**Longitudinal speed of sound and effective electron mass of crystals that contain sodium**

The table below lists the longitudinal speed of sound and effective electron mass of 16 crystals that contain sodium, calculated with PBEsol in GPAW.

```
crystal	structure	longitudinal speed of sound (km/s)	electron mass (mₑ)
RbNaS3	Cmc2_1	3.50	0.55
NaGaS2	I4/mcm	4.29	0.43
K5Na3S4	P-43m	4.28	0.33
CsNaGeCl6	F-43m	3.11	0.46
NaCuS	P4/nmm	4.81	0.11
Na7LiSe4	P-43m	4.16	0.23
KNa2As	Heusler	3.92	0.07
CsRbNaYCl6	F-43m	3.48	1.36
KNaTaNbO6	Pmmm	7.80	0.39
K3NaTe2O6	P-3	3.63	1.17
Na2LiSb	P6_3mc	3.20	0.10
Cs2NaSbCl6	Fm-3m	3.22	0.55
NaH	rock salt	5.99	0.46
NaIrS2	P-3m1	4.51	0.37
Na2CdSe2	Ibam	3.01	0.17
Na3Li3Sb2	P-6m2	3.86	0.12
```

No clear trend links the longitudinal speed of sound to the effective electron mass in these results. RbNaS3 and CsRbNaYCl6 have nearly the same longitudinal speed of sound (3.50 km/s and 3.48 km/s), but clearly different values of effective electron mass: 0.55 mₑ and 1.36 mₑ. The mean longitudinal speed of sound is 3.27 km/s among the 3 crystals that contain chlorine and 4.38 km/s among the remainder.